**Poisson's ratio, transverse speed of sound, bulk modulus and lattice parameter a, crystals of the Cu3Au type**

Calculated with PW91 in GPAW: Poisson's ratio, transverse speed of sound, bulk modulus and lattice parameter a for 8 crystals of the Cu3Au type.

| crystal | Poisson's ratio | transverse speed of sound (km/s) | bulk modulus (GPa) | a (Å) |
|---|---|---|---|---|
| YPb3 | 0.41 | 0.958 | 50.24 | 4.8833 |
| Al3Rh | 0.36 | 2.814 | 134.00 | 3.8824 |
| NiMo3 | 0.35 | 2.815 | 239.78 | 3.8702 |
| YPt3 | 0.32 | 2.106 | 169.62 | 4.1228 |
| PtMo3 | 0.31 | 2.989 | 259.92 | 3.9657 |
| LiAl3 | 0.24 | 4.218 | 62.29 | 4.0362 |
| ScAl3 | 0.19 | 4.676 | 85.16 | 4.1082 |
| LuAl3 | 0.19 | 3.258 | 78.77 | 4.1927 |

The lattice parameter a of YPb3, 4.8833 Å, is the largest in the table. That of NiMo3, 3.8702 Å, is the smallest. A higher bulk modulus generally goes with a smaller lattice parameter a here, though not in every case. YPt3 and LiAl3 go against this: YPt3 has the higher bulk modulus (169.62 GPa against 62.29 GPa) but the larger lattice parameter a (4.1228 Å against 4.0362 Å).